The table below lists the effective electron mass and minimum direct gap of 9 crystals of space group P4/mmm, calculated with PBEsol in VASP. The crystal structures were relaxed beforehand with PBE. The column for mean atomic mass requires no calculation of the kind described above. It is determined by the formula.

| crystal | electron mass (mₑ) | minimum direct gap (eV) | mean atomic mass (u) |
|---|---|---|---|
| HfSnPb2O6 | 0.293 | 2.376 | 80.8 |
| Ba2ZrPbO6 | 0.289 | 1.535 | 66.9 |
| Sr2GaAgO4 | 0.270 | 1.605 | 52.1 |
| BaCaSn2O6 | 0.170 | 0.901 | 51.1 |
| Ba2ZrTiO6 | 0.604 | 2.247 | 51.0 |
| Ca2ZrPbO6 | 0.313 | 2.110 | 47.5 |
| La2ScAlO6 | 0.592 | 2.825 | 44.6 |
| NaCa2Nb3O10 | 0.445 | 2.010 | 33.9 |
| SrMgF4 | 0.511 | 5.647 | 31.3 |

The effective electron mass ranges from 0.170 mₑ for BaCaSn2O6 to 0.604 mₑ for Ba2ZrTiO6. On the whole, the effective electron mass is larger where the minimum direct gap is larger, though the tendency is not strict. Comparing HfSnPb2O6 with NaCa2Nb3O10 gives a counterexample. The minimum direct gap is larger for HfSnPb2O6 (2.376 eV against 2.010 eV), while the effective electron mass is smaller (0.293 mₑ against 0.445 mₑ). The 3 crystals that contain lead have a mean effective electron mass of 0.298 mₑ, the remaining ones a mean of 0.432 mₑ.